The table below gives the outward shift of the neighbours and maximum shift of a host atom of 16 silicon vacancies in crystals that contain germanium, as calculated with PBEsol in the unnamed code.

\begin{tabular}{lrrrr}
\hline
crystal & crystal structure & defect & mean outward shift of neighbours (Å) & max. shift of a host atom (Å) \\
\hline
SiGeSnN4 & Cm & Si vacancy (4-fold site), cell of 27 atoms & 0.38 & 1.40 \\
Sr2Ni2SiGe & Pmm2 & Si vacancy, cell of 23 atoms & 0.27 & 0.30 \\
Si2GeSnO8 & Imm2 & Si vacancy (site 1 of 2), cell of 35 atoms & 0.16 & 0.33 \\
Si4Ge3Sn4C5 & Pm & Si vacancy (site 2 of 4), cell of 31 atoms & 0.08 & 2.11 \\
Ni4SiGe3 & Pm & Si vacancy, cell of 31 atoms & 0.07 & 0.16 \\
PdPt7Si7Ge & Pm & Si vacancy (site 4 of 7), cell of 31 atoms & 0.01 & 0.11 \\
Ti8Si5Ge3 & P2/m & Si vacancy (site 4 of 4), cell of 31 atoms & -0.03 & 0.14 \\
WSiGe & C2/m & Si vacancy, cell of 35 atoms & -0.03 & 0.19 \\
Si4GeC2 & R3m & Si vacancy (site 4 of 8), cell of 41 atoms & -0.03 & 0.46 \\
Ni2Pt2Si3Ge & Pm & Si vacancy (next to 2 Ni, 4 Pt and 2 Si), cell of 31 atoms & -0.04 & 0.15 \\
Pt8Si3Ge & P2/m & Si vacancy (site 1 of 2), cell of 23 atoms & -0.05 & 0.10 \\
Si2Ge3Sn & I-4m2 & Si vacancy, +1\% biaxial strain in the (001) plane, cell of 53 atoms & -0.30 & 0.47 \\
Si2GeC & P3m1 & Si vacancy (next to 4 Ge), cell of 31 atoms & -0.42 & 0.47 \\
SiGe & C2/c & Si vacancy, cell of 31 atoms & -0.42 & 1.13 \\
SiGeSn2 & P3m1 & Si vacancy (next to 1 Ge and 3 Sn), cell of 31 atoms & -0.42 & 0.83 \\
Si3Ge & P3m1 & Si vacancy (next to 4 Si), cell of 71 atoms & -0.58 & 2.17 \\
\hline
\end{tabular}

Within this set of crystals, the outward shift of the neighbours shows no evident dependence on the maximum shift of a host atom. Of the crystals in the table, the Si vacancy in SiGeSnN4 has the largest outward shift of the neighbours, at 0.38 Å, and the Si vacancy in Si3Ge the smallest, at -0.58 Å.